### Table of minimum optical phonon frequency, elastic constant C13 and Young's modulus for crystals of space group R3

Here I collect 12 crystals of space group R3 and give their minimum optical phonon frequency, elastic constant C13 and Young's modulus, each calculated with PBEsol using VASP.

```
crystal     min. optical phonon at Γ (cm⁻¹)  C13 (GPa)  Young's modulus (GPa)
Na2NbBiO6                              58.0         89                 170.56
Hf3Sn3N8                               58.3         77                  77.39
Sc2GaInSe6                             60.9         51                  60.34
Sc2GaInS6                              77.7         61                  75.67
AlFeBi2O6                              87.3         59                 145.00
Sc2TiBiO6                              88.1        108                 153.08
LaSc2BiO6                              97.8         72                 165.09
Zr3Si3N8                              111.8         87                 188.71
LuAlGa2O6                             140.2        107                 223.32
Co3PdSi4                              142.7        159                 246.55
Co3IrSi4                              148.0        174                 280.59
Mg2HfTiO6                             168.4         85                 212.35
```

Of all the crystals here, Mg2HfTiO6 has the highest minimum optical phonon frequency (168.4 cm⁻¹), while Na2NbBiO6 has the lowest (58.0 cm⁻¹). As a tendency, the Young's modulus and the minimum optical phonon frequency rise together in this table. Na2NbBiO6 and Sc2GaInS6 go against this: with 170.56 GPa against 75.67 GPa, Na2NbBiO6 has the higher Young's modulus, while its minimum optical phonon frequency (58.0 cm⁻¹) is lower than that of Sc2GaInS6 (77.7 cm⁻¹). The mean minimum optical phonon frequency is 134.2 cm⁻¹ for the 3 crystals that contain silicon and 93.0 cm⁻¹ for all other crystals here. I should add that such calculations leave open whether each of these crystals can be made. Some of them exist only on paper.